**Point defects in crystals that contain germanium: defect formation energy and maximum shift of a host atom**

The table below lists defect formation energy and maximum shift of a host atom for 12 point defects in crystals that contain germanium, all calculated with PET-OMat-S in UPET.

```
crystal	crystal structure	defect	defect formation energy (eV)	max. shift of a host atom (Å)
Th2SiGe	Pmc2_1	Th vacancy (next to 4 Ge and 3 Si), cell of 31 atoms	2.933	0.1
Si7Ge8Sn	Cm	Si vacancy (site 6 of 7), cell of 31 atoms	2.231	0.6
ZnGeN2	R3m	N vacancy (next to 3 Ge and 1 Zn), cell of 27 atoms	2.179	0.1
GeSn	P2_1/m	Sn interstitial, cell of 25 atoms	1.948	1.8
Si5GeSn2	Cm	Sn vacancy (next to 1 Ge, 2 Si and 1 Sn), cell of 31 atoms	1.884	1.2
W3Si4Ge2	I4/mmm	Si vacancy (next to 4 Ge, 1 Si and 5 W), cell of 35 atoms	1.431	0.2
GeC	P-6m2	C-on-Ge antisite, cell of 36 atoms	1.272	0.3
CoNiGe2	Pmn2_1	Co vacancy, cell of 31 atoms	1.032	0.2
RhGe	Pnma	Ge-on-Rh antisite, cell of 32 atoms	0.861	0.3
SiGe3Sn2	P3m1	Si-on-Sn antisite (site 1 of 4), cell of 36 atoms	-0.045	0.2
FeCo2Ge	Heusler	Fe-on-Co antisite, cell of 32 atoms	-0.150	0.0
Si8GeC3	P3m1	C vacancy (site 2 of 3), cell of 35 atoms	-2.626	1.5
```

For the C vacancy in Si8GeC3 the defect formation energy is -2.626 eV, the lowest in the set, whereas the Th vacancy in Th2SiGe reaches 2.933 eV, the highest. In this table, maximum shift of a host atom and defect formation energy don't appear to be related in any clear way.

All defects here are neutral, with energies given for atoms exchanged with the pure elements.